Point defects in crystals that contain selenium: gap between filled and empty levels and outward shift of the neighbours

For 8 point defects in crystals that contain selenium, gap between filled and empty levels and outward shift of the neighbours were computed at the PBEsol level using GPAW 26.7.0 and are summarized in the table.

| crystal | crystal structure | defect | gap between filled and empty levels (eV) | mean outward shift of neighbours (Å) |
|---|---|---|---|---|
| GeSn2Se4S2 | – | Ge-on-Sn antisite (next to 3 S and 3 Se), sheet, cell of 27 atoms | 0.31 | -0.12 |
| HfTi2Se6 | – | Hf vacancy, sheet, cell of 35 atoms | 0.00 | -0.06 |
| GeSn2Te2Se | P3m1 | Ge-on-Te antisite (next to 3 Ge and 3 Sn), cell of 24 atoms | 0.00 | -0.24 |
| Zn2HgTe2Se | P3m1 | Zn-on-Hg antisite, cell of 24 atoms | 0.00 | -0.16 |
| ZnCdSeS | R3m | Zn-on-Cd antisite, cell of 28 atoms | 1.08 | -0.15 |
| Ge6TeSe5 | Cm | Ge vacancy (site 4 of 4), cell of 35 atoms | 0.00 | 0.04 |
| ZnHgTeSe | P2 | Te vacancy (next to 1 Hg and 3 Zn), cell of 23 atoms | 0.29 | 0.39 |
| WMo2Se6 | – | Se-on-Mo antisite (site 1 of 2), sheet, cell of 27 atoms | 0.10 | 0.12 |

The data give no consistent trend linking outward shift of the neighbours to gap between filled and empty levels.